**Calculated elastic constant C11, mean nearest-neighbour distance and basal-plane thermal expansion coefficient at 300 K for crystals that contain antimony**

We ran PBEsol calculations in VASP 6.6.1 on 10 crystals that contain antimony, and what you see in the table are the resulting elastic constant C11, mean nearest-neighbour distance and basal-plane thermal expansion coefficient at 300 K.

```json
[
  {"crystal": "KZnSb", "structure": "P4/nmm", "C11 (GPa)": 51.1, "mean nearest-neighbour distance (Å)": 2.9928, "basal-plane thermal expansion coefficient at 300 K (×10⁻⁶/K)": 22.22},
  {"crystal": "Ca2Sb", "structure": "I4/mmm", "C11 (GPa)": 66.6, "mean nearest-neighbour distance (Å)": 3.1734, "basal-plane thermal expansion coefficient at 300 K (×10⁻⁶/K)": 19.66},
  {"crystal": "Mg3Sb2", "structure": "P-3m1", "C11 (GPa)": 76.4, "mean nearest-neighbour distance (Å)": 2.8771, "basal-plane thermal expansion coefficient at 300 K (×10⁻⁶/K)": 16.32},
  {"crystal": "Li3Sb", "structure": "P6_3/mmc", "C11 (GPa)": 77.0, "mean nearest-neighbour distance (Å)": 2.6808, "basal-plane thermal expansion coefficient at 300 K (×10⁻⁶/K)": 20.90},
  {"crystal": "GaInSb2", "structure": "P3m1", "C11 (GPa)": 78.5, "mean nearest-neighbour distance (Å)": 2.6983, "basal-plane thermal expansion coefficient at 300 K (×10⁻⁶/K)": 5.07},
  {"crystal": "CaCd2Sb2", "structure": "P-3m1", "C11 (GPa)": 83.1, "mean nearest-neighbour distance (Å)": 2.9314, "basal-plane thermal expansion coefficient at 300 K (×10⁻⁶/K)": 13.16},
  {"crystal": "KZnSb", "structure": "P6_3/mmc", "C11 (GPa)": 89.4, "mean nearest-neighbour distance (Å)": 2.9600, "basal-plane thermal expansion coefficient at 300 K (×10⁻⁶/K)": 8.64},
  {"crystal": "AlSb", "structure": "wurtzite", "C11 (GPa)": 95.1, "mean nearest-neighbour distance (Å)": 2.6678, "basal-plane thermal expansion coefficient at 300 K (×10⁻⁶/K)": 3.30},
  {"crystal": "Al3Sb2P", "structure": "P3m1", "C11 (GPa)": 107.4, "mean nearest-neighbour distance (Å)": 2.5163, "basal-plane thermal expansion coefficient at 300 K (×10⁻⁶/K)": 3.88},
  {"crystal": "NiCuSb2", "structure": "P-3m1", "C11 (GPa)": 166.6, "mean nearest-neighbour distance (Å)": 2.5640, "basal-plane thermal expansion coefficient at 300 K (×10⁻⁶/K)": 12.19}
]
```

The elastic constant C11 spans from 51.1 GPa for KZnSb (P4/nmm) up to 166.6 GPa for NiCuSb2. Now compare elastic constant C11 with basal-plane thermal expansion coefficient at 300 K: crystals with a higher elastic constant C11 mostly have a smaller basal-plane thermal expansion coefficient at 300 K. Not every crystal fits, though. NiCuSb2 has an elastic constant C11 of 166.6 GPa against 78.5 GPa for GaInSb2, but its basal-plane thermal expansion coefficient at 300 K, at 12.19 ×10⁻⁶/K, is larger than the 5.07 ×10⁻⁶/K of GaInSb2. So two crystals can match in elastic constant C11 and still differ in basal-plane thermal expansion coefficient at 300 K: Li3Sb and GaInSb2 have 77.0 GPa and 78.5 GPa, but 20.90 ×10⁻⁶/K and 5.07 ×10⁻⁶/K.